Given below are band gap and lattice parameter a of 7 crystals of space group Fm-3m that contain chlorine, as calculated with LDA using VASP. No calculation was needed for the mean atomic mass, which follows directly from the formula.

```
crystal   band gap (eV)    a (Å)  mean atomic mass (u)
Li6CdCl8            4.0  10.0606                 29.18
Cs2TeCl6            2.3  10.0881                 67.35
Rb2TeCl6            2.2   9.8862                 56.80
Rb2SnCl6            2.1   9.7711                 55.82
K2TeCl6             2.1   9.7860                 46.50
K2MoCl6             0.0   9.4455                 42.98
K2TaCl6             0.0   9.5002                 52.43
```

Where the band gap is larger, the lattice parameter a is usually larger as well. The trend is not followed by Li6CdCl8 and Cs2TeCl6. The band gap of Li6CdCl8 is larger (4.0 eV, against 2.3 eV for Cs2TeCl6), while the lattice parameter a of Li6CdCl8, at 10.0606 Å, is smaller than the 10.0881 Å of Cs2TeCl6. The mean lattice parameter a is 9.5772 Å for the 3 crystals that contain potassium and 9.9515 Å for all others. A steady rise in lattice parameter a is seen as one element moves down its group: K2TeCl6 9.7860 Å, Rb2TeCl6 9.8862 Å, Cs2TeCl6 10.0881 Å. Measured band gaps are usually larger than those calculated with LDA.